## Results for crystals that contain sulfur: maximum zone-centre phonon frequency without LO shift and mean nearest-neighbour distance

For 8 crystals that contain sulfur, the table gives the maximum zone-centre phonon frequency without LO shift and mean nearest-neighbour distance. These are calculated values, obtained with PET-MAD-S 1.6 in UPET 0.3.1. Unlike the other columns, the mean atomic mass is taken from the formula rather than calculated.

| crystal | mean atomic mass (u) | max. phonon at Γ, no LO shift (cm⁻¹) | mean nearest-neighbour distance (Å) |
|---|---|---|---|
| Na6LiAuS4 (C2/m) | 39.17 | 487 | 2.544 |
| Ti7NbS8 (P-6m2) | 42.78 | 372 | 2.487 |
| ZnAg2SnS4 (Pmn2_1) | 66.01 | 337 | 2.398 |
| Ta2CuAgS6 (Cmmm) | 72.57 | 422 | 2.465 |
| In2TeS2 (I4/mmm) | 84.27 | 260 | 2.852 |
| Zn5PbTe5S (P3m1) | 100.35 | 283 | 2.608 |
| ZnPb4Se4S (I4mm) | 124.21 | 232 | 2.708 |
| Pb3Se2S (P-3m1) | 135.27 | 195 | 3.043 |

Crystals with a higher mean atomic mass mostly have a lower maximum zone-centre phonon frequency without LO shift, though the trend is not strict. One exception is Ta2CuAgS6, with a mean atomic mass of 72.57 u and a maximum zone-centre phonon frequency without LO shift of 422 cm⁻¹, compared with Ti7NbS8, with a mean atomic mass of 42.78 u and a maximum zone-centre phonon frequency without LO shift of 372 cm⁻¹. Its mean atomic mass is higher, but its maximum zone-centre phonon frequency without LO shift is higher.